Listed are 13 crystals that contain zirconium with their maximum zone-centre phonon frequency without LO shift and volume per atom, all computed at the MACE-MPA-0 level in MACE.

\begin{tabular}{lrrr}
\hline
crystal & structure & max. phonon at Γ, no LO shift (cm⁻¹) & volume per atom (Å³) \\
\hline
BaZrS3 & P6\_3/mmc & 348 & 26.55 \\
Zr2HfTiSe8 & Pmm2 & 197 & 22.72 \\
Zr5CuPb3 & P6\_3/mcm & 201 & 22.30 \\
ZrPdSn & half-Heusler & 178 & 21.76 \\
Zr2Cu & I4/mcm & 184 & 19.44 \\
ZrTiS2O2 & Cmmm & 578 & 16.03 \\
PbZrO3 & cubic perovskite & 522 & 14.89 \\
SrZrO3 & I4/mcm & 763 & 14.42 \\
ZrHfNO & R3m & 502 & 12.34 \\
Zr3HfO8 & P-4m2 & 660 & 11.65 \\
ZrWN2 & P-6 & 470 & 11.63 \\
Zr2TiNbO8 & P-4m2 & 633 & 11.18 \\
ZrZn2SiO6 & R3 & 740 & 10.48 \\
\hline
\end{tabular}

Crystals with a higher maximum zone-centre phonon frequency without LO shift mostly have a smaller volume per atom. Against this, BaZrS3 has a higher maximum zone-centre phonon frequency without LO shift than ZrPdSn (348 cm⁻¹ against 178 cm⁻¹) but a larger volume per atom (26.55 Å³ against 21.76 Å³). ZrTiS2O2 is also an exception: its maximum zone-centre phonon frequency without LO shift is higher than that of ZrWN2 (578 cm⁻¹ against 470 cm⁻¹), yet its volume per atom, 16.03 Å³, is larger than the 11.63 Å³ of ZrWN2. The 7 crystals that contain oxygen have a mean maximum zone-centre phonon frequency without LO shift of 628 cm⁻¹, the others one of 263 cm⁻¹.